**Density and volume per atom in a set of crystals of space group P-3m1**

We consider 11 crystals of space group P-3m1. Their density and volume per atom were calculated with MACE at the MACE-MPA-0 level and are listed below. Of the quantities listed, only the mean atomic mass is obtained from the formula rather than from the calculations.

| crystal | density (g/cm³) | mean atomic mass (u) | volume per atom (Å³) |
|---|---|---|---|
| Al3Rh2Ir | 9.77 | 79.8 | 13.6 |
| Mn3Cu3Sn2 | 8.41 | 74.1 | 14.6 |
| Zn3Se2S | 5.82 | 64.4 | 18.4 |
| Zr3HfN4 | 8.71 | 63.5 | 12.1 |
| Cr2WMoN4 | 9.86 | 55.0 | 9.3 |
| Na2PtC2 | 4.66 | 53.0 | 18.9 |
| AlCo3 | 7.25 | 50.9 | 11.7 |
| LuAlO3 | 7.64 | 50.0 | 10.9 |
| Al2InN3 | 5.86 | 35.1 | 10.0 |
| ScBP2 | 3.25 | 29.4 | 15.1 |
| SiGeO4 | 2.38 | 27.5 | 19.2 |

On the whole, the crystals with the larger volume per atom are those with the lower density. An exception is Al3Rh2Ir. Its volume per atom of 13.6 Å³ exceeds the 10.0 Å³ of Al2InN3, but its density, 9.77 g/cm³, is higher than that of Al2InN3, 5.86 g/cm³. The higher density of Al3Rh2Ir despite its larger volume per atom is explained by its higher mean atomic mass, 79.8 u compared with 35.1 u for Al2InN3. Another case that does not follow the tendency concerns Mn3Cu3Sn2 and AlCo3. Mn3Cu3Sn2 has the larger volume per atom of the two (14.6 Å³ compared with 11.7 Å³), whereas its density is higher, at 8.41 g/cm³ compared with 7.25 g/cm³ for AlCo3. The mean atomic mass of Mn3Cu3Sn2 is 74.1 u, whereas that of AlCo3 is 50.9 u. This difference outweighs the larger volume per atom of Mn3Cu3Sn2 and makes it the denser crystal. SiGeO4 shows the largest volume per atom in the table (19.2 Å³), while the smallest belongs to Cr2WMoN4 (9.3 Å³). Of the crystals in the table, 3 contain nitrogen. Their mean volume per atom is 10.5 Å³, and that of the others 15.3 Å³.